# Calculated band gap and maximum zone-centre phonon frequency without LO shift of crystals of three elements

This memo reports the band gap and maximum zone-centre phonon frequency without LO shift of 11 crystals of three elements. All values were calculated with PBE using ABINIT 10.8.3.

| crystal | structure | band gap (eV) | max. phonon at Γ, no LO shift (cm⁻¹) |
|---|---|---|---|
| CaCN2 | R-3m | 3.59 | 2021 |
| KMgH3 | cubic perovskite | 2.43 | 1156 |
| TaNbN2 | P-6m2 | 0.00 | 639 |
| SrZrO3 | cubic perovskite | 3.33 | 540 |
| GaBiN2 | P3m1 | 0.00 | 535 |
| Ca3AsN | Pm-3m | 0.71 | 344 |
| Rb2HfCl6 | Fm-3m | 4.19 | 322 |
| ZnHgS2 | P3m1 | 0.37 | 307 |
| Cs2SnBr6 | Fm-3m | 1.39 | 195 |
| K5AuSb2 | R-3m | 0.84 | 160 |
| Cs5ICl4 | P4/mmm | 4.05 | 138 |

- At 2021 cm⁻¹, the maximum zone-centre phonon frequency without LO shift of CaCN2 is the highest in this set. That of Cs5ICl4, at 138 cm⁻¹, is the lowest.
- Comparing maximum zone-centre phonon frequency without LO shift with band gap across the table does not reveal a consistent trend.
- Despite closely similar values of maximum zone-centre phonon frequency without LO shift (540 cm⁻¹ for SrZrO3, 535 cm⁻¹ for GaBiN2), the band gap is 3.33 eV for SrZrO3 and 0.00 eV for GaBiN2.